**Calculated mean nearest-neighbour distance, density and density of states near the Fermi level of crystals of four elements**

Included here are 9 crystals of four elements, each with its mean nearest-neighbour distance, density and density of states near the Fermi level. The calculations were carried out in VASP at the r2SCAN+D3(BJ) level.

| crystal | structure | mean nearest-neighbour distance (Å) | density (g/cm³) | DOS within 0.2 eV of the Fermi level (states/eV per atom) |
|---|---|---|---|---|
| ZnCdSn2O4 | Pmm2 | 2.0785 | 5.94 | 0.10 |
| InBAsP | R3m | 2.1359 | 5.32 | 0.24 |
| In2B2PN3 | P3m1 | 1.9957 | 5.11 | 0.24 |
| TiWTe2S2 | P3m1 | 2.5298 | 6.88 | 0.29 |
| BaIn2AuGe | I4mm | 2.8416 | 8.30 | 0.30 |
| NbPtSe2S2 | P3m1 | 2.4772 | 6.86 | 0.40 |
| TaPt2Te3Se3 | P3m1 | 2.6158 | 9.07 | 0.42 |
| NbMoSe2S2 | P-6m2 | 2.4975 | 5.72 | 0.53 |
| TaReTe2S2 | P-6m2 | 2.5845 | 8.99 | 0.73 |

In most cases, the entries with a larger mean nearest-neighbour distance are also those with a higher density of states near the Fermi level. One counter-example is BaIn2AuGe, whose mean nearest-neighbour distance of 2.8416 Å is larger than the 2.4975 Å of NbMoSe2S2. Even so, its density of states near the Fermi level is lower, at 0.30 states/eV per atom compared with 0.53 states/eV per atom. TaPt2Te3Se3 and TaReTe2S2 have nearly the same mean nearest-neighbour distance (2.6158 Å and 2.5845 Å) but clearly different values of density of states near the Fermi level (0.42 states/eV per atom and 0.73 states/eV per atom). Taking only the 4 crystals that contain sulfur, the mean density of states near the Fermi level comes to 0.49 states/eV per atom. The other crystals give a mean of 0.26 states/eV per atom. Of the crystals listed, ZnCdSn2O4 has the lowest density of states near the Fermi level (0.10 states/eV per atom) and TaReTe2S2 the highest (0.73 states/eV per atom).